### The density of states near the Fermi level, density and mean nearest-neighbour distance of crystals of space group Immm

Here we collect 12 crystals of space group Immm and list their density of states near the Fermi level, density and mean nearest-neighbour distance. All values were calculated with PBE, using GPAW. A known tendency of PBE is slightly too large volumes, and with them slightly too low densities.

| crystal | DOS within 0.2 eV of the Fermi level (states/eV per atom) | density (g/cm³) | mean nearest-neighbour distance (Å) |
|---|---|---|---|
| CoNi2Si6 | 0.16 | 4.83 | 2.3292 |
| CoPt2Si6 | 0.18 | 7.52 | 2.3725 |
| CoPd2Si6 | 0.23 | 5.39 | 2.3717 |
| Ru2MoSi6 | 0.26 | 6.39 | 2.4911 |
| Co2MoB4 | 0.28 | 7.39 | 1.9379 |
| ZrTa4C5 | 0.28 | 12.61 | 2.2425 |
| ZrHf4N5 | 0.30 | 12.29 | 2.2658 |
| Ga4Mo | 0.32 | 7.00 | 2.4863 |
| Ga4W | 0.35 | 8.67 | 2.4841 |
| Ti2NbN3 | 0.44 | 6.39 | 2.1291 |
| Co2RuSi6 | 0.47 | 5.23 | 2.3440 |
| TiNbSi2 | 0.49 | 5.34 | 2.5866 |

The density and the mean nearest-neighbour distance of these crystals do not follow each other in any clear way. The density runs from 4.83 g/cm³ for CoNi2Si6 up to 12.61 g/cm³ for ZrTa4C5. Among the crystals that contain silicon, of which there are 6, the density averages 5.78 g/cm³. The rest of the table averages 9.06 g/cm³.